Calculated maximum atomic spin moments, crystals that contain oxygen

This entry records the maximum atomic spin moments of 10 crystals that contain oxygen. The values came from HSE06 calculations run in the unnamed code. Structures used here came from an earlier relaxation with PBE+D3(BJ). Mean atomic masses were taken from the formulas, not from the calculations.

| crystal | mean atomic mass (u) | max. spin moment of an atom (μB) |
|---|---|---|
| FeCoO4 (P2/m) | 29.8 | 2.893 |
| MnCo5O12 (C2/m) | 30.1 | 2.689 |
| CoNiO4 (P2/m) | 30.3 | 1.048 |
| Co5SbO12 (C2/m) | 33.8 | 1.146 |
| Zn3Cu5O8 (P4mm) | 40.1 | 0.745 |
| NaTiWO4 (P3m1) | 45.5 | 0.404 |
| Sr3Fe2Br2O5 (I4/mmm) | 51.2 | 3.923 |
| Sr2CdFe2Sb2O8 (I4/mmm) | 51.4 | 3.410 |
| RuWO4 (P-6m2) | 58.2 | 1.086 |
| RuBiO3 (R-3) | 71.6 | 0.681 |

Across these crystals, the maximum atomic spin moment showed no clear dependence on the mean atomic mass. The 3 crystals that contain iron had a mean maximum atomic spin moment of 3.409 μB. The others had a mean of 1.114 μB.